For 12 crystals that contain gallium, we calculated the effective hole mass and elastic constant C12 with PBEsol in VASP 6.6.1, and the results are collected below.

| crystal | hole mass (mₑ) | C12 (GPa) |
|---|---|---|
| GaBiSO6 (P312) | 0.63 | 151.1 |
| LiGaC (P6_3/mmc) | 0.35 | 147.5 |
| YGaO3 (cubic perovskite) | 0.79 | 119.9 |
| GaSiO3 (P-31m) | 0.58 | 101.9 |
| AlGaS3 (R3c) | 0.60 | 77.4 |
| ScAlGa2N4 (P-4m2) | 0.90 | 59.3 |
| Ga3B2P5 (R3m) | 0.26 | 53.4 |
| GaBAsP (R3m) | 0.22 | 49.1 |
| Al3Ga2As3P2 (R3m) | 0.23 | 47.4 |
| GaP (R-3m) | 0.22 | 44.4 |
| ZnGa2Se4 (I-4) | 0.26 | 30.0 |
| GaAl3As4 (P-4m2) | 0.19 | 28.4 |

The effective hole mass is largest for ScAlGa2N4 and smallest for GaAl3As4, at 0.90 mₑ and 0.19 mₑ respectively. Broadly speaking, crystals whose elastic constant C12 is higher mostly have a larger effective hole mass too. One exception is LiGaC against ScAlGa2N4: LiGaC has the higher elastic constant C12 (147.5 GPa against 59.3 GPa), yet its effective hole mass is smaller, at 0.35 mₑ compared with 0.90 mₑ. Another counter-example: although GaBAsP has a higher elastic constant C12 than ZnGa2Se4 (49.1 GPa and 30.0 GPa respectively), its effective hole mass is smaller, at 0.22 mₑ compared with 0.26 mₑ. The 3 crystals that contain oxygen have a mean effective hole mass of 0.67 mₑ, compared with 0.36 mₑ for the rest.